# Calculated maximum atomic spin moments of crystals that contain cobalt

For 15 crystals that contain cobalt, the maximum atomic spin moments were calculated with PBEsol in FLEUR MaX-R8.1. The results follow. The geometries come from an earlier relaxation with r2SCAN. The mean atomic mass is not a computed result. It follows from the chemical formula.

```
crystal        structure  max. spin moment of an atom (μB)  mean atomic mass (u)
ZnCr4CoO8          F-43m                               2.6                 32.88
Al6CoPtRh4        P4/mmm                               0.2                 68.96
Co4W                I4/m                               1.1                 83.91
Ga4Co3Ir           Im-3m                               0.2                 80.99
NbCo             WC type                               0.8                 75.92
VCo6Ge6           P6/mmm                               1.5                 64.64
Cr2CoO4           spinel                               2.7                 32.42
AlCoAg      half-Heusler                               1.5                 64.59
V2CoO4            spinel                               2.3                 32.12
CoAu2Sn          Heusler                               1.6                142.90
Mn2AlCo            F-43m                               3.0                 48.95
Al6CoAg4Pt        P4/mmm                               0.5                 70.62
CrCo2Ge          Heusler                               2.0                 60.62
FeCo2Ge          Heusler                               2.8                 61.59
Co5AuSn6           P-3m1                               0.9                100.32
```

- Where the mean atomic mass is higher, the maximum atomic spin moment is mostly smaller.
- CoAu2Sn and Al6CoPtRh4 depart from this. CoAu2Sn has the higher mean atomic mass (142.90 u against 68.96 u), yet its maximum atomic spin moment is larger (1.6 μB against 0.2 μB).
- Co4W and Al6CoAg4Pt form a further exception. Although Co4W has a higher mean atomic mass (83.91 u, compared with 70.62 u for Al6CoAg4Pt), its maximum atomic spin moment is larger: 1.1 μB, compared with 0.5 μB.
- Averaged over the 3 crystals that contain oxygen, the maximum atomic spin moment is 2.5 μB. The remaining crystals average 1.3 μB.